Here are the calculated minimum direct gap and minimum optical phonon frequency for 11 crystals that contain oxygen, obtained with PBE in the unnamed code. The mean atomic mass column comes from the formula, not from the calculations.

```
crystal     structure  minimum direct gap (eV)  min. optical phonon at Γ (cm⁻¹)  mean atomic mass (u)
YNbO4            Cmmm                     2.43                             -212                    41
ScBiO3         I4/mcm                     1.29                             -206                    60
Ca2TiSnO6      P4/mmm                     2.46                             -171                    34
CaZr2PbO6      P4/mmm                     2.86                             -153                    53
V2Ag4O7         P-3m1                     0.63                             -147                    50
HfSiO4           C2/m                     4.29                             -110                    45
SrZr2PbO6        P4mm                     3.35                              -70                    57
SrO2           I4/mmm                     3.07                              -29                    40
AgNO3            R-3c                     1.97                               31                    34
MgZn2Cd3O6       P3m1                     0.15                               32                    49
Ca2ZrTiO6        Pmm2                     3.23                               74                    32
```

The minimum direct gap ranges from 0.15 eV for MgZn2Cd3O6 to 4.29 eV for HfSiO4. For this set, the mean atomic mass and the minimum direct gap appear unrelated. Of the crystals, 3 contain zirconium. Their mean minimum direct gap is 3.15 eV, that of the others 2.04 eV.

A negative entry among the phonon frequencies is how the table marks an imaginary frequency, and it means the structure is not stable as given.